Lattice parameter c, maximum zone-centre phonon frequency without LO shift and minimum direct gap of crystals with the rutile structure

We take 9 crystals with the rutile structure and compare their lattice parameter c, maximum zone-centre phonon frequency without LO shift and minimum direct gap, calculated with PBE using Quantum ESPRESSO.

```
crystal,c (Å),"max. phonon at Γ, no LO shift (cm⁻¹)",minimum direct gap (eV)
TiO2,2.9652,770.65,1.9
HfO2,3.2313,770.58,3.9
BeF2,2.5361,722.82,8.7
MgF2,3.0939,487.87,6.8
CdF2,3.5621,428.24,2.8
CaF2,3.5843,412.88,6.8
MgCl2,3.7374,306.22,4.5
CaCl2,4.1911,239.86,5.3
PbCl2,4.4643,223.26,3.2
```

Looking at lattice parameter c, the range runs from 2.5361 Å for BeF2 up to 4.4643 Å for PbCl2. Maximum zone-centre phonon frequency without LO shift and lattice parameter c roughly move against each other: where the maximum zone-centre phonon frequency without LO shift is higher, the lattice parameter c is mostly smaller. TiO2 breaks this: its maximum zone-centre phonon frequency without LO shift is higher than that of BeF2, 770.65 cm⁻¹ against 722.82 cm⁻¹, yet its lattice parameter c is larger, 2.9652 Å against 2.5361 Å. The series BeF2 2.5361 Å, MgF2 3.0939 Å, CaF2 3.5843 Å shows the lattice parameter c rising at each step down the group. The 3 crystals that contain chlorine have a mean lattice parameter c of 4.1309 Å. For the others it is 3.1622 Å.